**Computed density of states near the Fermi level and mean nearest-neighbour distance of selected crystals of three elements**

For 12 crystals of three elements, the density of states near the Fermi level and mean nearest-neighbour distance were computed with r2SCAN, using VASP. The results are given in the table. Unlike the other columns, the mean atomic mass follows from the chemical formula and needs no calculation.

| crystal | DOS within 0.2 eV of the Fermi level (states/eV per atom) | mean nearest-neighbour distance (Å) | mean atomic mass (u) |
|---|---|---|---|
| Nb4CN2 (I4/mmm) | 0.437 | 2.1498 | 59 |
| SiGe2C (P-4m2) | 0.042 | 2.1489 | 46 |
| AlSbAs2 (P-4m2) | 0.320 | 2.5509 | 75 |
| HfSnSe4 (P4/mmm) | 0.547 | 2.8288 | 102 |
| TiRu2Mo (P4/mmm) | 0.700 | 2.6365 | 86 |
| ZrV3C4 (R-3m) | 0.484 | 2.1293 | 37 |
| Al2TeO2 (I4/mmm) | 0.250 | 2.1756 | 43 |
| ZrNi2Si2 (I4/mmm) | 0.536 | 2.3810 | 53 |
| LiAlAu2 (Heusler) | 0.237 | 2.7003 | 107 |
| Si5GePb2 (Cmm2) | 0.035 | 2.4667 | 78 |
| In3Cu3Sn2 (P4mm) | 0.376 | 2.8701 | 97 |
| GaInBi2 (P4/mmm) | 0.493 | 3.2628 | 151 |

Crystals with a higher mean atomic mass mostly have a larger mean nearest-neighbour distance as well, though this is a tendency and not a strict rule. LiAlAu2 and In3Cu3Sn2 go against this trend. LiAlAu2 has the higher mean atomic mass of the two (107 u against 97 u), yet its mean nearest-neighbour distance (2.7003 Å) is smaller than that of In3Cu3Sn2 (2.8701 Å). The mean nearest-neighbour distance is largest for GaInBi2 (3.2628 Å) and smallest for ZrV3C4 (2.1293 Å).